The table lists density, volume per atom and maximum zone-centre phonon frequency without LO shift for 12 crystals that contain gallium. All values were calculated with SevenNet-0 in SevenNet.

| crystal | structure | density (g/cm³) | volume per atom (Å³) | max. phonon at Γ, no LO shift (cm⁻¹) |
|---|---|---|---|---|
| ScAl4GaN6 | P3m1 | 3.7 | 11.43 | 795 |
| YAl2GaO6 | Pm | 4.4 | 11.72 | 822 |
| ScGaO3 | R3m | 4.5 | 11.94 | 682 |
| YV2GaO8 | I-4 | 4.8 | 11.26 | 797 |
| Al2GaInO6 | P-6m2 | 5.0 | 11.18 | 813 |
| YSc3Ga3In2N9 | P31m | 6.2 | 11.70 | 574 |
| BaHfGa2O6 | I-42m | 7.7 | 11.95 | 654 |
| GdGaO3 | R3c | 7.7 | 11.78 | 646 |
| GaNi | CsCl type | 8.6 | 12.37 | 188 |
| Ga2AuPb2 | Aea2 | 10.0 | 24.96 | 140 |
| GaCo4Bi | P-6m2 | 10.4 | 13.72 | 209 |
| Hf2GaC | P6_3/mmc | 10.9 | 16.69 | 523 |

The maximum zone-centre phonon frequency without LO shift is highest for YAl2GaO6 (822 cm⁻¹) and lowest for Ga2AuPb2 (140 cm⁻¹). Crystals with a higher maximum zone-centre phonon frequency without LO shift mostly have a lower density. Al2GaInO6 and ScAl4GaN6 are an example of an exception. Although the maximum zone-centre phonon frequency without LO shift of Al2GaInO6 is higher, at 813 cm⁻¹ against 795 cm⁻¹, its density is higher, at 5.0 g/cm³ against 3.7 g/cm³. Averaged over the 6 crystals that contain oxygen, the maximum zone-centre phonon frequency without LO shift is 736 cm⁻¹. Averaged over the others, it is 405 cm⁻¹.